### Summary: formation energy and volume per atom of crystals of space group Cmcm

The table lists the formation energy and volume per atom of 6 crystals of space group Cmcm, which I calculated with PBE in VASP. Only the mean atomic mass is not a calculated quantity here, since it follows from the formula.

| crystal | mean atomic mass (u) | formation energy (eV/atom) | volume per atom (Å³) |
|---|---|---|---|
| Zr2NbN3 | 53 | -1.502 | 11.68 |
| Tm3CoGe3 | 112 | -0.699 | 19.92 |
| DyGa3Ni | 86 | -0.573 | 17.61 |
| SmGa4Ni | 81 | -0.545 | 17.72 |
| La2Mn3Si4Ge2 | 64 | -0.402 | 18.73 |
| Rb2Zn4FeSb4 | 89 | -0.123 | 26.77 |

Broadly, the mean atomic mass rises with the volume per atom across the table, though not in every case. This does not hold for La2Mn3Si4Ge2 and DyGa3Ni. With 18.73 Å³ against 17.61 Å³, La2Mn3Si4Ge2 has the larger volume per atom, yet its mean atomic mass is lower: 64 u against 86 u. The volume per atom ranges from 11.68 Å³ for Zr2NbN3 to 26.77 Å³ for Rb2Zn4FeSb4.